This table holds calculated values of the minimum optical phonon frequency, c-axis Drude plasma energy and mean nearest-neighbour distance for 14 crystals of space group P3m1. The calculations were done in the unnamed code at the PBEsol level.

```
crystal	min. optical phonon at Γ (cm⁻¹)	c-axis Drude plasma energy (eV)	mean nearest-neighbour distance (Å)
VMoC	230.68	5.6	2.0378
WMoSiC	168.98	4.7	2.2770
Ti2MoCN2	142.49	5.3	2.1008
HfRuN	137.17	5.7	2.1276
TaNbN	137.13	6.4	2.1518
ZrNb2CN2	131.98	7.2	2.2143
HfWN	115.10	5.5	2.1499
HfTaCN	90.23	5.0	2.2513
AgIrRuMo	66.85	4.4	2.6652
CuPtIrRu	60.57	4.7	2.6184
TiCuAg2	55.06	3.0	2.7060
GaAuPd2Sn	51.16	4.3	2.6032
AgAuPdSn2	46.25	4.5	2.7321
Ru2SiGe3	32.68	3.1	2.4348
```

There is a general tendency for the minimum optical phonon frequency to be lower in crystals whose mean nearest-neighbour distance is larger. Compare WMoSiC with HfWN. Although the mean nearest-neighbour distance of WMoSiC (2.2770 Å) is larger than that of HfWN (2.1499 Å), the minimum optical phonon frequency of WMoSiC (168.98 cm⁻¹) is higher than that of HfWN (115.10 cm⁻¹). For the 5 crystals that contain carbon, the mean minimum optical phonon frequency comes to 152.87 cm⁻¹. The remaining crystals average 78.00 cm⁻¹. Among these crystals, VMoC has the highest minimum optical phonon frequency, at 230.68 cm⁻¹, and Ru2SiGe3 the lowest minimum optical phonon frequency, at 32.68 cm⁻¹.